# Computed density, net spin moment per atom and volume per atom for crystals of space group P2/m

The table below lists the density, net spin moment per atom and volume per atom of 6 crystals of space group P2/m, all calculated with r2SCAN in VASP 6.6.1.

| crystal | density (g/cm³) | net moment per atom (μB) | volume per atom (Å³) |
|---|---|---|---|
| TiNbV2O8 | 4.85 | 0.25 | 10.57 |
| Co4NiCu2Pt | 10.90 | 1.06 | 11.74 |
| MnGaS2I | 4.21 | 0.00 | 24.91 |
| TiAl8CoNi4 | 4.86 | 0.13 | 13.59 |
| TiCu3O4 | 5.47 | 0.12 | 11.49 |
| MnGaTe2I | 5.32 | 0.00 | 31.64 |

Looking down the volume per atom column, the largest value belongs to MnGaTe2I (31.64 Å³) and the smallest to TiNbV2O8 (10.57 Å³). On the whole, crystals with a larger volume per atom have a smaller net spin moment per atom, though not every pair follows this.

Not every crystal fits, though. Co4NiCu2Pt has a larger volume per atom than TiNbV2O8 (11.74 Å³ against 10.57 Å³), yet a larger net spin moment per atom (1.06 μB against 0.25 μB). The mean volume per atom is 11.88 Å³ among the 3 crystals that contain titanium, compared with 22.76 Å³ among the rest.